The table below lists 12 crystals that contain scandium. For each crystal it gives the longitudinal speed of sound and Debye temperature. All values were calculated with SevenNet-0 in SevenNet.

```
crystal     structure  longitudinal speed of sound (km/s)  elastic Debye temperature (K)
Sc2GaInS6          R3                               5.440                         313.31
YScIn2N4           Cm                               6.229                         475.54
CuScO2           R-3m                               6.479                         440.33
ScInN2           P3m1                               6.147                         393.02
Sc3In2N5         C2/m                               7.155                         568.64
YScTe2           R-3m                               3.825                         208.02
Sc2Al2SiO8       C2/m                               8.175                         648.00
YSc2AlInN5       C2/m                               7.519                         597.34
YSc4InN6         C2/m                               7.731                         608.13
Sc2CdO4        spinel                               6.557                         463.56
Sc2GaInO6          P1                               5.974                         431.30
Sc2SnPbO6          R3                               5.669                         403.03
```

Now compare the longitudinal speed of sound with the Debye temperature. Crystals with a higher longitudinal speed of sound mostly have a higher Debye temperature as well. This is a tendency, not a strict rule. The trend has exceptions, and CuScO2 and YScIn2N4 are one example. CuScO2 has a higher longitudinal speed of sound than YScIn2N4 (6.479 km/s versus 6.229 km/s). Still, the Debye temperature of CuScO2 is lower (440.33 K versus 475.54 K). Which crystal has the highest Debye temperature? The answer is Sc2Al2SiO8, with 648.00 K. The lowest Debye temperature is found for YScTe2, with 208.02 K. Take the 5 crystals that contain nitrogen. Their Debye temperature averages 528.53 K. The other crystals average 415.36 K.